Calculated band gap and mean nearest-neighbour distance of crystals that contain yttrium

The table below lists the band gap and mean nearest-neighbour distance of 11 crystals that contain yttrium, calculated with PBE in CP2K 2026.2.

```
crystal           band gap (eV)  mean nearest-neighbour distance (Å)
YH3 (ReO3 type)            2.36                                2.100
Rb2Y2S3O (Pm)              2.30                                2.697
YN (zinc blende)           2.07                                2.288
La2Y2N3F3 (Pm)             1.93                                2.338
YPS4 (I-4)                 1.72                                2.177
LaLuY2N3F3 (Pm)            1.55                                2.299
Y3AlN4 (R-3m)              0.40                                2.346
KYPt2P2 (Pmm2)             0.00                                2.614
YGa2 (P6/mmm)              0.00                                2.688
KYPt2Sb2 (Pmm2)            0.00                                2.832
Y2BiSb (P4/mmm)            0.00                                3.137
```

On the whole, the band gap runs against the mean nearest-neighbour distance: where the mean nearest-neighbour distance is larger, the band gap is usually smaller. An exception is Rb2Y2S3O: its mean nearest-neighbour distance (2.697 Å) is larger than that of LaLuY2N3F3 (2.299 Å), yet its band gap (2.30 eV) is larger than that of LaLuY2N3F3 (1.55 eV). YH3 shows the smallest mean nearest-neighbour distance (2.100 Å), and Y2BiSb the largest (3.137 Å). La2Y2N3F3 and Y3AlN4 have nearly the same mean nearest-neighbour distance (2.338 Å and 2.346 Å), but clearly different band gaps (1.93 eV and 0.40 eV). Measured band gaps are generally larger than those obtained with PBE.